### Mean nearest-neighbour distance and minimum direct gap for a set of films with (010) faces

I run PBEsol calculations in VASP 6.6.1 for 19 films with (010) faces, and the table shows the resulting mean nearest-neighbour distance and minimum direct gap.

```
crystal	crystal structure	film	mean nearest-neighbour distance (Å)	minimum direct gap (eV)
Al2PN(010)	Cm	15.6 Å	1.993	2.5
MgCdHgTe3(010)	Imm2	4.6 Å	2.740	1.6
AlBN2(010)	Cm	4.0 Å	1.524	1.1
ZnCd2SeS2(010)	Imm2	18.2 Å	2.400	1.3
CdSb(010)	Pbca	12.4 Å	2.788	0.6
MgGeAs2(010)	Pna2_1	12.6 Å	2.448	1.3
CsPbI3(010)	Pnma	9.5 Å	3.180	2.7
AlBPN(010)	Cm	7.7 Å	1.737	0.5
CaCd2C3N6(010)	C2/m	5.3 Å	1.479	2.6
AlGaIn4N6(010)	Cm	10.2 Å	1.980	0.7
LaYO3(010)	P2_1/m	5.6 Å	2.191	2.7
SiO2(010)	Pna2_1	10.6 Å	1.597	3.7
Al2GaP3(010)	Imm2	17.4 Å	2.351	1.6
Cd2SnO4(010)	Pbam	5.0 Å	2.093	0.9
Pb3Se2C3O7(010)	–	8 Å, Se at the surface	1.599	1.8
Al2InSb3(010)	Imm2	13.3 Å	2.688	1.1
Ga3AsP2(010)	Cm	17.5 Å	2.360	1.2
Ga4Sb2AsP(010)	Cm	8.3 Å	2.441	1.2
Cu2BrCl(010)	Pmc2_1	19.9 Å	2.310	0.8
```

CsPbI3(010) has the largest mean nearest-neighbour distance in the table, 3.180 Å, and CaCd2C3N6(010) the smallest, 1.479 Å. In this table, the mean nearest-neighbour distance does not follow the minimum direct gap in any clear way.